For 8 crystals of three elements, I calculated the elastic constant C44, Young's modulus and volume per atom with PET-OMAD-S in UPET, and the results are in the table below.

```
crystal,structure,C44 (GPa),Young's modulus (GPa),volume per atom (Å³)
TaNb4N5,R-3m,212,400.01,10.5
ScAlAg2,Heusler,52,79.60,17.2
InAu2Pd,P3m1,48,69.56,17.6
LiCdP,half-Heusler,40,90.67,18.3
HfSF2,P4/mmm,24,120.54,20.4
SnSF2,P4/mmm,22,88.39,20.9
Hg2SeS,P-4m2,19,37.31,27.0
Ga3Bi2Sb,P3m1,17,50.09,30.6
```

In terms of elastic constant C44, the range runs from 17 GPa for Ga3Bi2Sb up to 212 GPa for TaNb4N5. The order by volume per atom is the exact reverse of the order by elastic constant C44, for every crystal.